# Calculated gap between filled and empty levels and maximum atomic spin moment of point defects in crystals that contain silicon

Using GPAW with HSE06@PBE, we computed the gap between filled and empty levels and maximum atomic spin moment of 8 point defects in crystals that contain silicon, and the table reports the results. Relaxation of the crystal structures had been carried out earlier, with PBE.

```
crystal    crystal structure                                     defect  gap between filled and empty levels (eV)  max. spin moment of an atom (μB)
SiGe2PbO8                 C2                                    6.25% N                                     2.852                              0.34
HfSiO4                 F-43m               Hf vacancy, cell of 23 atoms                                     3.008                              0.48
MgZnSi2N4                 Pc  N vacancy (site 4 of 4), cell of 31 atoms                                     1.100                              0.16
Hf2SiGeO8                I-4                                    6.25% N                                     2.909                              0.28
Si3GeO8                   C2                                    12.5% N                                     3.060                              0.30
SnSiO4                C222_1           H interstitial, cell of 25 atoms                                     1.282                              0.26
SiGeO4                    C2                  N-doped, cell of 36 atoms                                     3.228                              0.31
Si3N4                  I-43d         Si-on-N antisite, cell of 28 atoms                                     1.271                              0.23
```

In general, the gap between filled and empty levels is larger where the maximum atomic spin moment is larger, with some exceptions. Compared with Si3GeO8 with 12.5% N, SiGe2PbO8 with 6.25% N has a larger maximum atomic spin moment (0.34 μB versus 0.30 μB) but a gap between filled and empty levels that is smaller (2.852 eV versus 3.060 eV), contrary to the general tendency.